Crystals that contain tellurium and their maximum zone-centre phonon frequency without LO shift and effective hole mass

The table lists the maximum zone-centre phonon frequency without LO shift and effective hole mass of 13 crystals that contain tellurium. All values were calculated with PBEsol in VASP 6.6.1.

```
crystal     structure  max. phonon at Γ, no LO shift (cm⁻¹)  hole mass (mₑ)
Cd3TeSeS         Imm2                                246.94           0.145
MgZn5Te6         P3m1                                288.45           0.237
CdSnTeSe          R3m                                180.32           0.311
Cs5AgTe3        P-62m                                131.70           1.629
MgZn2TeS2        P3m1                                339.70           0.265
Cd5Te4Se          R3m                                183.35           0.122
ZnIn2Te4          I-4                                182.39           0.169
LiTeH          Pmc2_1                               2032.90           0.570
LaTeF          P4/nmm                                261.58           0.378
Ge2SnTe2Se       P3m1                                173.13           0.106
MgZnHgTe3        P3m1                                264.62           0.115
Zn5Te3Se2         R3m                                226.87           0.191
CaPbTe2          R-3m                                175.86           0.250
```

Cs5AgTe3 has the largest effective hole mass in the table, 1.629 mₑ. Ge2SnTe2Se has the smallest effective hole mass, 0.106 mₑ. The effective hole mass does not predict the maximum zone-centre phonon frequency without LO shift here. No clear tendency is visible.